The table lists the elastic constant C33, isotopically pure lattice thermal conductivity at 300 K and mean nearest-neighbour distance of 7 crystals that contain indium, calculated with PET-OMat-S in UPET.

```
crystal   structure  C33 (GPa)  lattice thermal conductivity at 300 K, single isotopes (W/(m K))  mean nearest-neighbour distance (Å)
Ga2InN3       I-4m2      218.5                                                                85                               2.0139
GaInO3     P6_3/mmc      249.0                                                                17                               2.0179
ScInN2          R3m      213.3                                                                63                               2.1291
InAlN2         R-3m      422.2                                                                 9                               2.1554
Sc2InN3      I4/mmm      283.9                                                                13                               2.2385
Ga2InP3       I-4m2      109.0                                                                46                               2.4259
Al2InAs3       P3m1      121.2                                                                20                               2.5071
```

In general, the elastic constant C33 is lower where the isotopically pure lattice thermal conductivity at 300 K is higher. Ga2InN3 and Ga2InP3 are one exception to this tendency: Ga2InN3 has the higher isotopically pure lattice thermal conductivity at 300 K (85 W/(m K) against 46 W/(m K)), yet its elastic constant C33 is higher (218.5 GPa against 109.0 GPa). Crystals that contain nitrogen, 4 in number, have a mean elastic constant C33 of 284.5 GPa, while the rest average 159.7 GPa. The elastic constant C33 ranges from 109.0 GPa for Ga2InP3 to 422.2 GPa for InAlN2.